Results on electron affinity, band gap and ionisation energy for films with (100) faces

For 11 films with (100) faces, electron affinity, band gap and ionisation energy were calculated with GPAW 26.7.0 at the LDA level, and the results are collected below. These results rest on structures relaxed earlier with HSE06.

```
crystal         crystal structure    film  electron affinity (eV)  band gap (eV)  ionisation energy (eV)
BiVO4(100)               I4_1/amd   3.7 Å                     4.4            3.1                   7.485
TeO2(100)              P2_12_12_1  10.7 Å                     4.2            2.7                   6.925
CdHgS2(100)                Pna2_1   7.2 Å                     4.9            1.1                   6.009
InAlN2(100)                Pna2_1   8.6 Å                     4.6            1.1                   5.616
BeAg2SnS4(100)                I-4  14.1 Å                     4.2            1.3                   5.518
Mg2SbN3(100)               Cmc2_1  15.4 Å                     3.6            1.6                   5.249
AgSbS(100)                   Pnma  18.5 Å                     4.7            0.2                   4.873
Sn2Te5(100)                  C2/m  17.5 Å                     4.1            0.7                   4.766
Ba2HfSe4(100)              I4/mmm  12.8 Å                     4.0            0.7                   4.650
Ba2SrS3(100)                 Immm  11.0 Å                     2.4            1.6                   4.006
SrZnAsF(100)               P4/nmm   8.1 Å                     2.9            0.9                   3.820
```

In general, the ionisation energy is higher where the electron affinity is larger, with some exceptions. Against this trend, AgSbS(100) has a larger electron affinity than TeO2(100) (4.7 eV and 4.2 eV), but its ionisation energy of 4.873 eV is lower than the 6.925 eV of TeO2(100). At 4.9 eV, the electron affinity of CdHgS2(100) is the largest in the set, while Ba2SrS3(100) comes lowest with 2.4 eV.